Films that contain arsenic and their electron affinity, minimum direct gap and ionisation energy

For 6 films that contain arsenic, the electron affinity, minimum direct gap and ionisation energy were calculated with PBEsol+D3(BJ). The calculations were run in VASP, and the results are collected in the table below. Each crystal structure had first been relaxed using PBE.

| crystal | crystal structure | film | electron affinity (eV) | minimum direct gap (eV) | ionisation energy (eV) |
|---|---|---|---|---|---|
| AlGa2As2N(100) | I-4m2 | 3.8 Å | 4.531 | 0.383 | 4.9 |
| Ga2BiAs(11-20) | P3m1 | 6.5 Å | 4.432 | 0.677 | 4.7 |
| Al6SbAs4P(010) | Cm | 12.3 Å | 4.389 | 1.237 | 5.2 |
| AlInAs2(11-20) | R3m | 8.4 Å | 4.007 | 1.210 | 5.2 |
| Al2Ga3As5(100) | Imm2 | 8.1 Å | 4.073 | 1.081 | 5.2 |
| Ga5As2P3(11-20) | R3m | 7.9 Å | 4.094 | 1.540 | 5.2 |

The minimum direct gap ranges from 0.383 eV for AlGa2As2N(100) to 1.540 eV for Ga5As2P3(11-20). The table shows a tendency for the ionisation energy to grow as the minimum direct gap grows. The tendency does not hold for Ga2BiAs(11-20) and AlGa2As2N(100): Ga2BiAs(11-20) has the larger minimum direct gap, 0.677 eV against 0.383 eV, but a lower ionisation energy, 4.7 eV against 4.9 eV.